### Calculated work function and mean nearest-neighbour distance of films with (001) faces

For each of 12 films with (001) faces, the table gives the work function and mean nearest-neighbour distance, computed with PBE using the VASP 6.6.1 code.

| crystal | crystal structure | film | work function (eV) | mean nearest-neighbour distance (Å) |
|---|---|---|---|---|
| S(001) | Pm-3m | 5.1 Å | 5.602 | 2.5783 |
| Pd(001) | fcc | 17.7 Å | 5.092 | 2.7762 |
| WSi2(001) | I4/mmm | 15.6 Å | 4.501 | 2.5825 |
| Cu2Rh(001) | I4/mmm | 5.5 Å | 4.472 | 2.6027 |
| SnSb(001) | rock salt | 6.2 Å | 4.461 | 2.9506 |
| TiAl2(001) | I4_1/amd | 12.2 Å | 4.252 | 2.7340 |
| PdBiSb(001) | P-1 | 12.6 Å | 3.977 | 2.7835 |
| AlNi4Si3(001) | – | 11 Å, Al at the surface | 3.957 | 2.2838 |
| ZrNbC2(001) | – | 9 Å, Nb at the surface | 3.936 | 2.1817 |
| MnNi2Mo(001) | – | 11 Å, Mn at the surface | 3.898 | 2.5322 |
| In(001) | bcc | 11.4 Å | 3.760 | 3.2662 |
| YS(001) | rock salt | 8.3 Å | 2.399 | 2.6769 |

No crystal in the table has a work function above that of S(001), which comes to 5.602 eV, and none falls below that of YS(001), at 2.399 eV. The mean nearest-neighbour distance and the work function show no clear relation to each other here.